# Calculated lattice parameter c and density of crystals of space group P4/nmm that contain cadmium

The lattice parameter c and density of 17 crystals of space group P4/nmm that contain cadmium are given in the table below. None of these values is measured: each was calculated with r2SCAN in VASP 6.6.1. Calculations of this kind do not show whether all of these crystals can actually be made, and some of them exist only on paper.

| crystal | c (Å) | density (g/cm³) |
|---|---|---|
| KCdP | 7.745 | 3.91 |
| RbCdP | 8.096 | 4.57 |
| KCdSb | 8.283 | 4.70 |
| CsCdP | 8.661 | 5.08 |
| RbCdSb | 8.529 | 5.12 |
| NaCdSb | 7.674 | 5.18 |
| BaCdPF | 9.517 | 5.53 |
| Be2CdGe2 | 10.207 | 5.87 |
| KCdBi | 8.367 | 5.88 |
| BaCdAsF | 9.574 | 6.08 |
| BaCdSbF | 9.776 | 6.22 |
| CaCdBiF | 9.475 | 6.92 |
| Cd2TeSe | 11.812 | 6.96 |
| TiCd | 9.039 | 7.07 |
| BaCdBiF | 9.825 | 7.35 |
| CdCoO2 | 8.901 | 7.36 |
| CdHgO2 | 9.762 | 10.33 |

The lattice parameter c ranges from 7.674 Å for NaCdSb up to 11.812 Å for Cd2TeSe. The data suggest that the lattice parameter c tends to increase with the density, even if not every crystal follows this. CdCoO2 and Be2CdGe2 are a case where the tendency fails, since CdCoO2 has the higher density (7.36 g/cm³ compared with 5.87 g/cm³) but a lattice parameter c that is smaller (8.901 Å compared with 10.207 Å). If the table is split into the 3 crystals that contain potassium and the remainder, the mean lattice parameter c is 8.132 Å for the first group and 9.346 Å for the second.